Results for crystals of three elements: band gaps

Calculations with TASK in GPAW 26.7.0 give the band gaps of 13 crystals of three elements, collected in the table. Prior relaxation of the structures used PBEsol. The mean atomic mass requires no calculation, as the formula determines it.

```
crystal,structure,band gap (eV),mean atomic mass (u)
ScAlO3,R3c,5.894,24.0
Si4GeC5,I-4m2,2.009,24.5
Sc2AlN3,I4/mmm,1.041,26.5
ScGaN2,P4/mmm,0.331,35.7
FeSeS,P2_12_12,0.944,55.6
ZrCoP,half-Heusler,1.604,60.4
Ga2AsP,P3m1,1.719,61.3
GaBiO3,cubic perovskite,2.433,65.3
VCu3Se4,P-43m,1.144,69.7
AlIn2As3,P3m1,1.399,80.2
In4TeS3,Pm,1.067,85.4
ZnCd3Se4,P3m1,2.113,89.8
GePb2S3,P-3m1,0.803,97.2
```

ScAlO3 has the largest band gap in the table at 5.894 eV, while ScGaN2 has the smallest at 0.331 eV. The data give no clear link between the band gap and the mean atomic mass. A mean band gap of 2.778 eV is found for the 3 crystals that contain aluminium, against 1.417 eV for all others.